Table of calculated maximum shift of a host atom and outward shift of the neighbours: point defects in crystals that contain germanium

Below are 16 point defects in crystals that contain germanium, each with its maximum shift of a host atom and outward shift of the neighbours as calculated with GFN1-xTB in tblite 0.8.0.

```
crystal     crystal structure                                                                                       defect  max. shift of a host atom (Å)  mean outward shift of neighbours (Å)
Si10GeSn                   Cm                                                  Si vacancy (site 7 of 10), cell of 23 atoms                            2.5                                -0.606
GeSn                     P3m1                                                   Ge vacancy (site 2 of 3), cell of 23 atoms                            1.6                                -0.470
Si4Ge3Sn                   Cm                                         Si vacancy (next to 3 Si and 1 Sn), cell of 31 atoms                            1.3                                -0.437
Si5GeSn2                 Cmm2                                                                 Sn vacancy, cell of 31 atoms                            0.7                                -0.470
SiGe6Sn5                 P31m                                                   Sn vacancy (site 1 of 2), cell of 35 atoms                            0.5                                -0.400
Si3Ge5                   Pmm2         Ge vacancy (site 3 of 4), +0.75% biaxial strain in the (100) plane, cell of 31 atoms                            0.3                                -0.098
Si7Ge8Sn                   Cm                                                   Si vacancy (site 6 of 7), cell of 31 atoms                            0.3                                -0.171
Si2GeSn                  P3m1                                                          Si-on-Sn antisite, cell of 36 atoms                            0.2                                -0.201
Si5Ge7Sn2                Imm2                                            Sn-on-Si antisite (site 1 of 3), cell of 28 atoms                            0.2                                 0.185
Si11Ge2Sn3                R3m                                  Sn-on-Ge antisite (next to 1 Si and 3 Sn), cell of 48 atoms                            0.2                                 0.159
SiGe2Sn                   R3m                                            Sn-on-Si antisite (site 2 of 2), cell of 32 atoms                            0.2                                 0.160
Ge3Sn                    P3m1                                            Ge-on-Sn antisite (site 2 of 2), cell of 32 atoms                            0.2                                -0.141
Si3Ge                    Pmm2                   Si-on-Ge antisite, +1% biaxial strain in the (100) plane, cell of 32 atoms                            0.1                                -0.054
Si3Ge7                    R3m                                            Ge-on-Si antisite (site 3 of 3), cell of 40 atoms                            0.0                                 0.032
SiGe              zinc blende                                                          Si-on-Ge antisite, cell of 54 atoms                            0.0                                -0.046
SiGe3                    C2/m  Si-on-Ge antisite (next to 4 Ge), +1% biaxial strain in the (11-20) plane, cell of 32 atoms                            0.0                                -0.028
```

The Si vacancy in Si10GeSn marks the lower end of the outward shift of the neighbours values with -0.606 Å, and the Sn-on-Si antisite in Si5Ge7Sn2 the upper end with 0.185 Å. The table shows a tendency for the maximum shift of a host atom to decrease as the outward shift of the neighbours increases. Counter to this tendency, the maximum shift of a host atom of the Sn-on-Si antisite in Si5Ge7Sn2 (0.2 Å) is larger than that of the Si-on-Ge antisite in SiGe (0.0 Å), even though the outward shift of the neighbours of the Sn-on-Si antisite in Si5Ge7Sn2 is larger (0.185 Å vs -0.046 Å). A further exception is the Ge vacancy in Si3Ge5. Compared with the Si-on-Sn antisite in Si2GeSn, it shows a larger outward shift of the neighbours (-0.098 Å versus -0.201 Å) but a maximum shift of a host atom that is larger (0.3 Å versus 0.2 Å).